# Crystals that contain germanium: elastic constant C33, minimum optical phonon frequency and volume per atom

We calculated the elastic constant C33, minimum optical phonon frequency and volume per atom for 11 crystals that contain germanium using SevenNet-l3i5 in SevenNet 0.13.0, and the results are gathered in the table. The mean atomic mass column is derived from the formula and is not a computed property.

| crystal | mean atomic mass (u) | C33 (GPa) | min. optical phonon at Γ (cm⁻¹) | volume per atom (Å³) |
|---|---|---|---|---|
| Sr2TiGeO6 (P-3m1) | 39 | 290.5 | -94 | 13.6 |
| CdGe2Te3 (P-3m1) | 107 | 71.0 | -58 | 27.6 |
| GeSb2S4 (R-3m) | 63 | 23.9 | 17 | 23.7 |
| SiGe3Sn2 (P3m1) | 81 | 92.1 | 23 | 26.9 |
| Ge4Sn5C (R3m) | 90 | 102.1 | 26 | 26.7 |
| Zr3Hf3AlGe (R-3) | 114 | 146.8 | 71 | 20.2 |
| Mn2Ni4HgGe (R-3m) | 77 | 158.0 | 71 | 13.0 |
| LaTaGe2O8 (I-4m2) | 49 | 372.8 | 73 | 13.0 |
| Hf3Co3Si2Ge (P-6) | 93 | 251.1 | 75 | 14.7 |
| LuFe6Si3Ge3 (P-6m2) | 62 | 372.2 | 84 | 13.2 |
| Co3PtSi3Ge (R3) | 66 | 293.1 | 86 | 12.2 |

The highest elastic constant C33 in the table belongs to LaTaGe2O8, at 372.8 GPa. At the other end, GeSb2S4 has the lowest elastic constant C33, at 23.9 GPa. The volume per atom mostly runs against the elastic constant C33. Crystals whose elastic constant C33 is higher generally show a smaller volume per atom. The trend does not hold for Sr2TiGeO6 compared with Mn2Ni4HgGe. Although Sr2TiGeO6 has the higher elastic constant C33, 290.5 GPa against 158.0 GPa, its volume per atom of 13.6 Å³ is larger than the 13.0 Å³ of Mn2Ni4HgGe. Negative values in this phonon table are how imaginary frequencies are listed. If one appears, the crystal is not stable in the structure given here.